Density, band gap and elastic constant C13 of crystals of three elements

LAK calculations in VASP 6.6.1 give the density, band gap and elastic constant C13 of the 8 crystals of three elements listed here.

| crystal | density (g/cm³) | band gap (eV) | C13 (GPa) |
|---|---|---|---|
| BeTeO4 (I-4) | 3.731 | 3.5 | 21.3 |
| Al3Sb2As (P3m1) | 3.906 | 0.9 | 26.7 |
| BeSeO4 (I-4) | 3.272 | 5.1 | 33.1 |
| AlInAs2 (P-4m2) | 4.566 | 1.4 | 43.9 |
| Al3As2P (I-4m2) | 3.210 | 2.2 | 54.3 |
| ScInO3 (P3m1) | 5.687 | 2.8 | 95.8 |
| YGaN2 (P-4m2) | 5.144 | 1.1 | 118.5 |
| HfSiC2 (P-4m2) | 7.220 | 0.3 | 119.7 |

Crystals with a higher density mostly have a higher elastic constant C13 as well. Compare Al3Sb2As with Al3As2P: density 3.906 g/cm³ against 3.210 g/cm³, elastic constant C13 26.7 GPa against 54.3 GPa. The density of Al3Sb2As is higher, and still its elastic constant C13 is lower. Of all entries, HfSiC2 has the highest elastic constant C13 (119.7 GPa) and BeTeO4 the lowest (21.3 GPa). For the 3 crystals that contain aluminium, the mean elastic constant C13 is 41.6 GPa. For the rest it is 77.7 GPa.